# Values of band gap, elastic constant C13, bulk modulus and volume per atom in crystals that contain magnesium

We computed the band gap, elastic constant C13, bulk modulus and volume per atom of 19 crystals that contain magnesium at the LDA level in GPAW 26.7.0, and the table gathers the values.

| crystal | structure | band gap (eV) | C13 (GPa) | bulk modulus (GPa) | volume per atom (Å³) |
|---|---|---|---|---|---|
| RbMg4As2P | P4/mmm | 1.090 | 12 | 32.7 | 23.8 |
| CsMg4As2P | P4/mmm | 1.122 | 14 | 33.5 | 24.6 |
| CsRbMgSe2 | P-4m2 | 1.347 | 19 | 27.8 | 32.9 |
| Na2MgZnAs2 | P-4m2 | 0.564 | 22 | 42.8 | 20.2 |
| BaMg2Bi2 | P-3m1 | 0.671 | 23 | 38.5 | 32.3 |
| BaMg2Sb2 | P-3m1 | 0.751 | 25 | 42.7 | 30.6 |
| BaMg2As2 | P-3m1 | 0.954 | 30 | 52.5 | 25.7 |
| Mg3TeS2 | P3m1 | 1.241 | 35 | 51.5 | 24.9 |
| MgHg2Te3 | I-4m2 | 0.191 | 38 | 44.0 | 32.9 |
| MgB2 | P6/mmm | 0.000 | 40 | 160.8 | 9.2 |
| MgZnCd2Te4 | I-4 | 1.207 | 40 | 46.8 | 30.9 |
| Mg3ZnSe4 | P4/mmm | 0.213 | 41 | 73.2 | 19.1 |
| MgZnSeS | P3m1 | 1.645 | 43 | 64.9 | 21.6 |
| MgCdS2 | P3m1 | 1.858 | 45 | 62.3 | 22.8 |
| MgHgS2 | P3m1 | 0.764 | 47 | 63.4 | 23.3 |
| MgHgSe2 | P-4m2 | 0.588 | 47 | 53.4 | 26.6 |
| MgZn2Se3 | I-4m2 | 1.613 | 54 | 64.3 | 22.7 |
| MgHgS2 | P-4m2 | 1.101 | 57 | 63.5 | 23.2 |
| Mg2SiSnN4 | I-4 | 2.331 | 140 | 161.5 | 11.9 |

Broadly, where the elastic constant C13 is higher, the bulk modulus is higher too. The trend does not hold for MgHgS2 (P3m1) and MgB2. Although the elastic constant C13 of MgHgS2 (P3m1) is higher (47 GPa versus 40 GPa), its bulk modulus (63.4 GPa) is lower than that of MgB2 (160.8 GPa). Looking at the bulk modulus, the largest value belongs to Mg2SiSnN4 (161.5 GPa) and the smallest to CsRbMgSe2 (27.8 GPa).